Below are the electron affinity and band gap of 11 films with (110) faces. They come from HSE06@PBE calculations in GPAW 26.7.0. Before these calculations, all structures had been relaxed with PBEsol.

| crystal | crystal structure | film | electron affinity (eV) | band gap (eV) |
|---|---|---|---|---|
| Pb2SeS(110) | P4/mmm | 9.0 Å | 3.534 | 1.0 |
| MgCdS2(110) | P4/mmm | 15.9 Å | 4.262 | 1.1 |
| Si(110) | diamond | 15.4 Å, H-capped | 3.511 | 1.5 |
| SiSn(110) | zinc blende | 8.5 Å, H-capped | 3.108 | 1.8 |
| GaInP2(110) | I-42d | 8.0 Å | 3.747 | 1.9 |
| ZnTe(110) | zinc blende | 10.7 Å | 3.073 | 2.6 |
| C(110) | diamond | 20.1 Å, H-capped | 0.835 | 2.7 |
| MgS(110) | rock salt | 20.1 Å | 2.943 | 2.8 |
| MgSe(110) | zinc blende | 6.3 Å | 3.058 | 3.5 |
| Ta2O5(110) | Cmmm | 11.1 Å | 3.486 | 4.2 |
| Y2Si2O7(110) | C2/m | 16.1 Å | 1.719 | 6.0 |

A trend links the two properties. When the electron affinity is larger, the band gap is usually smaller. Compare Ta2O5(110) with C(110). The electron affinity of Ta2O5(110) is larger, at 3.486 eV against 0.835 eV. But its band gap is larger, at 4.2 eV against 2.7 eV.

Compare Si(110) and Ta2O5(110). Their electron affinities, 3.511 eV and 3.486 eV, are almost equal. Their band gaps, 1.5 eV and 4.2 eV, are clearly different. The band gap is largest for Y2Si2O7(110), at 6.0 eV, and smallest for Pb2SeS(110), at 1.0 eV.